Calculated change in volume per atom and density of states near the Fermi level for point defects in crystals that contain nickel

This entry records change in volume per atom and density of states near the Fermi level of 20 point defects in crystals that contain nickel. The values were calculated with PBEsol, using VASP 6.6.1.

| crystal | crystal structure | defect | change in volume (%) | DOS within 0.4 eV of the Fermi level (states/eV per atom) |
|---|---|---|---|---|
| Al3NiPt | P3m1 | Fe-doped, cell of 30 atoms | -1.3 | 0.317 |
| NiPdSi2 | Pmm2 | 6.25% C | -1.3 | 0.294 |
| ZrNi | Cmcm | 12.5% Mn | -0.4 | 0.846 |
| Al5Ni2 | P6_3/mmc | Co-doped, cell of 28 atoms | -0.3 | 0.358 |
| NiPdGe | P4/nmm | 25% Co | -0.2 | 0.257 |
| NiMo | P4/mmm | 12.5% W, +1.6% biaxial strain in the (001) plane | 0.1 | 1.003 |
| Ni7Si4 | P-6m2 | Cu-doped, cell of 33 atoms | 0.3 | 0.479 |
| MnNiSb | half-Heusler | Pb-doped, cell of 24 atoms | 0.3 | 0.306 |
| FeNi3 | Cmmm | 8.33% Cu | 0.5 | 1.054 |
| ScNi | P4/mmm | 12.5% Pt, +3% biaxial strain in the (001) plane | 0.8 | 0.707 |
| Co3NiSi4 | R3 | 12.5% Al | 1.1 | 0.294 |
| NiS2 | Pa-3 | 6.25% Se | 1.2 | 0.702 |
| Mn2Ni5Pt | P4/mmm | 20% Cu | 1.2 | 0.913 |
| Ni2PtIrSi4 | Pm | 12.5% Ge | 1.2 | 0.310 |
| ThNi2Ge2 | I4/mmm | Pb-doped, +0.75% biaxial strain in the (001) plane, cell of 25 atoms | 1.7 | 0.598 |
| Al2CoNi | P4/mmm | 12.5% Pt | 1.9 | 0.545 |
| FeCoNiPt | Pmmm | 25% Pd | 2.5 | 0.829 |
| NiCuSb2 | P-3m1 | 25% Al | 4.3 | 0.411 |
| Ta3NiSi4 | Pm | 25% As | 4.7 | 0.473 |
| NiAs2 | Pnnm | 25% Al | 6.0 | 0.358 |

Sorting by density of states near the Fermi level gave no clear order in change in volume per atom. Cu-doped Ni7Si4 and Ta3NiSi4 with 25% As had nearly the same density of states near the Fermi level (0.479 states/eV per atom and 0.473 states/eV per atom) but clearly different change in volume per atom: 0.3 % against 4.7 %.